### Band gap, ionisation energy and mean nearest-neighbour distance of films that contain arsenic

We tabulate the band gap, ionisation energy and mean nearest-neighbour distance for 6 films that contain arsenic. Every entry was calculated. The method is PBE, and the program is the unnamed code.

```
crystal,crystal structure,film,band gap (eV),ionisation energy (eV),mean nearest-neighbour distance (Å)
In2AsP(11-20),R3m,4.3 Å,1.7,5.25,2.55
Al3GaInAs5(11-20),R3m,8.2 Å,1.2,5.18,2.48
Ga3As2P(100),I-4m2,8.0 Å,1.1,5.05,2.42
AlBAs2(11-20),R3m,9.3 Å,0.4,4.92,2.16
Al2BiAs(11-20),P3m1,6.4 Å,0.3,4.68,2.54
Cs6InAs3(010),P2_1/m,12.9 Å,0.2,1.86,3.23
```

By ionisation energy and by band gap, the crystals line up the same way. There is no exception in this table. Of all crystals here, In2AsP(11-20) has the largest band gap. Its value is 1.7 eV. The smallest band gap is that of Cs6InAs3(010), at 0.2 eV.